**Calculated defect formation energy, outward shift of the neighbours and maximum shift of a host atom of point defects in crystals that contain antimony**

This section collects defect formation energy, outward shift of the neighbours and maximum shift of a host atom for 19 point defects in crystals that contain antimony. All values are my own PBE+D3(BJ) results from VASP 6.6.1.

```
crystal      crystal structure                                                                                     defect  defect formation energy (eV)  mean outward shift of neighbours (Å)  max. shift of a host atom (Å)
Bi3SbTe6                   R3m                                          Bi-on-Te antisite (site 4 of 6), cell of 30 atoms                         0.750                                 -0.07                          0.074
BiSbTe3                   R-3m                                                        Bi-on-Sb antisite, cell of 30 atoms                        -0.264                                  0.05                          0.076
BiSb3Te6                   R3m                                                 Te vacancy (site 2 of 6), cell of 29 atoms                         1.576                                 -0.15                          0.159
SbPO4                   P2_1/m                                                               Sb vacancy, cell of 23 atoms                         7.443                                  0.37                          1.019
BiSbTe2Se                  R3m                                                 Te vacancy (site 2 of 4), cell of 29 atoms                         1.705                                 -0.16                          0.250
Bi5SbTe9                    Cm                                          Bi-on-Te antisite (site 3 of 6), cell of 30 atoms                         0.710                                 -0.06                          0.076
Sb2TeSe2                   R3m  Sb-on-Se antisite (6-fold site), +3% biaxial strain in the (0001) plane, cell of 35 atoms                         1.241                                  0.03                          0.144
Bi5SbTe8Se                  Cm                                          Te-on-Bi antisite (site 4 of 5), cell of 30 atoms                         1.022                                 -0.01                          0.123
Sb4S4I3Br                   Pm                                                  S vacancy (site 1 of 4), cell of 23 atoms                         1.611                                 -0.16                          0.462
Sb4Te3S3                   R3m                                                  S vacancy (site 2 of 3), cell of 29 atoms                         2.034                                 -0.11                          0.201
Sb2Te2Se                    P1                                                 Te vacancy (site 2 of 4), cell of 29 atoms                         1.624                                 -0.20                          0.600
BiSb3Te3Se3                R3m                                Sb-on-Se antisite (next to 3 Bi and 3 Sb), cell of 30 atoms                         1.390                                  0.03                          0.119
SbSeI                     Pnma                                                         I-on-Se antisite, cell of 36 atoms                         0.747                                  0.21                          0.217
Sb4Te3Se3                   P1                                          Te-on-Se antisite (site 2 of 3), cell of 30 atoms                         0.181                                  0.05                          0.077
SbSBr                     Pnma                                                               Br vacancy, cell of 23 atoms                         2.491                                 -0.13                          0.172
BiSbSe2                   P3m1                                          Se-on-Bi antisite (site 2 of 3), cell of 36 atoms                         1.837                                 -0.07                          0.259
Sb8Se5S7                    Pm                                                 Se vacancy (site 3 of 5), cell of 39 atoms                         1.602                                 -0.21                          0.573
Sb4Te5S                     P1                                                 Sb vacancy (site 2 of 4), cell of 29 atoms                         1.620                                 -0.09                          0.202
Sb2SeSI2                Pmn2_1                                           Sb-on-I antisite (site 2 of 2), cell of 24 atoms                         2.358                                 -0.09                          0.500
```

I find the largest value of maximum shift of a host atom for the Sb vacancy in SbPO4, 1.019 Å, and the smallest for the Bi-on-Te antisite in Bi3SbTe6, 0.074 Å. On the whole, the maximum shift of a host atom rises with the defect formation energy, though not for every pair. The Br vacancy in SbSBr and the Se vacancy in Sb8Se5S7 go against this: the Br vacancy in SbSBr has the higher defect formation energy of the two (2.491 eV against 1.602 eV), yet its maximum shift of a host atom is smaller (0.172 Å against 0.573 Å). The S vacancy in Sb4Te3S3 and the S vacancy in Sb4S4I3Br likewise go against the tendency. Although the S vacancy in Sb4Te3S3 has the higher defect formation energy of the two, at 2.034 eV versus 1.611 eV for the S vacancy in Sb4S4I3Br, its maximum shift of a host atom of 0.201 Å is smaller than that of the S vacancy in Sb4S4I3Br, which is 0.462 Å. The Te vacancy in BiSb3Te6 and the Se vacancy in Sb8Se5S7 have nearly the same defect formation energy (1.576 eV and 1.602 eV) but clearly different maximum shift of a host atom (0.159 Å and 0.573 Å). The defect energies are for neutral defects, with atoms exchanged with the pure elements.